# Calculated electron affinity, ionisation energy and band gap of films that contain oxygen

The table below lists the electron affinity, ionisation energy and band gap of 10 films that contain oxygen. All values were calculated with r2SCAN in the unnamed code. Before these calculations, all structures were relaxed with PBEsol.

```json
[
  {"crystal": "RuWO4(100)", "crystal structure": "P-42_1m", "film": "9.5 Å", "electron affinity (eV)": 5.578, "ionisation energy (eV)": 5.80, "band gap (eV)": 0.218},
  {"crystal": "Ag2O(111)", "crystal structure": "Pn-3m", "film": "8.2 Å", "electron affinity (eV)": 4.363, "ionisation energy (eV)": 5.14, "band gap (eV)": 0.773},
  {"crystal": "TiNiO3(0001)", "crystal structure": "R-3", "film": "9.0 Å", "electron affinity (eV)": 6.311, "ionisation energy (eV)": 7.69, "band gap (eV)": 1.380},
  {"crystal": "Ta2O5(010)", "crystal structure": "Pmmn", "film": "19.5 Å", "electron affinity (eV)": 4.423, "ionisation energy (eV)": 5.88, "band gap (eV)": 1.455},
  {"crystal": "TiO2(110)", "crystal structure": "–", "film": "10 Å, O at the surface", "electron affinity (eV)": 5.997, "ionisation energy (eV)": 7.76, "band gap (eV)": 1.761},
  {"crystal": "TiSiN2O(010)", "crystal structure": "Cc", "film": "8.7 Å", "electron affinity (eV)": 3.173, "ionisation energy (eV)": 5.27, "band gap (eV)": 2.099},
  {"crystal": "CdTiO3(10-11)", "crystal structure": "R-3", "film": "8.7 Å", "electron affinity (eV)": 3.196, "ionisation energy (eV)": 6.38, "band gap (eV)": 3.189},
  {"crystal": "ScGaO3(11-20)", "crystal structure": "R3c", "film": "10.3 Å", "electron affinity (eV)": 3.444, "ionisation energy (eV)": 7.24, "band gap (eV)": 3.796},
  {"crystal": "HfSiO4(100)", "crystal structure": "Pmn2_1", "film": "7.5 Å", "electron affinity (eV)": 2.417, "ionisation energy (eV)": 6.45, "band gap (eV)": 4.037},
  {"crystal": "Sc2Si2O7(110)", "crystal structure": "C2/m", "film": "10.1 Å", "electron affinity (eV)": 2.744, "ionisation energy (eV)": 7.54, "band gap (eV)": 4.800}
]
```

The band gap ranges from 0.218 eV for RuWO4(100) to 4.800 eV for Sc2Si2O7(110). Where the band gap is larger, the electron affinity is mostly smaller. TiO2(110) and Ag2O(111) run against this tendency. TiO2(110) has the larger band gap (1.761 eV against 0.773 eV), yet its electron affinity is larger (5.997 eV against 4.363 eV). TiNiO3(0001) and RuWO4(100) form a second exception. TiNiO3(0001) has the larger band gap of the two, at 1.380 eV against 0.218 eV. Its electron affinity, however, is larger than that of RuWO4(100), at 6.311 eV against 5.578 eV.